## Table of mean nearest-neighbour distance and formation energy for crystals that contain sulfur

The table below holds the mean nearest-neighbour distance and formation energy of 14 crystals that contain sulfur. All values were calculated with PBE+D3(BJ) in VASP 6.6.1.

```
crystal             mean nearest-neighbour distance (Å)  formation energy (eV/atom)
HfSeS (P-6m2)                                    2.6201                       -1.31
Nb2Te2SeS (P3m1)                                 2.6159                       -0.71
Hf2SnS6 (C2/m)                                   2.5250                       -1.27
VWS4 (Cm)                                        2.3537                       -0.96
ZrSeS (P-3m1)                                    2.6214                       -1.50
TaWTe2S2 (Pm)                                    2.5437                       -0.56
Ti2NbMoS8 (P-6m2)                                2.4262                       -1.16
Sb4Se3S3 (C2/m)                                  2.7283                       -0.30
WMoSe2S2 (Pm)                                    2.4437                       -0.79
TiSn3Se4S4 (P3m1)                                2.5945                       -0.62
Sb2SeSI2 (Pmc2_1)                                2.7649                       -0.51
Hf2Sn2Se5S3 (Cm)                                 2.6162                       -0.94
W2Se3S (Cm)                                      2.4701                       -0.65
Al3GaIn4Se5S3 (Pm)                               2.4559                       -0.61
```

The formation energy ranges from -1.50 eV/atom for ZrSeS to -0.30 eV/atom for Sb4Se3S3. The mean nearest-neighbour distance does not follow the formation energy in any clear way here. Among the crystals, 3 contain hafnium. Their mean formation energy is -1.17 eV/atom, that of the others -0.76 eV/atom.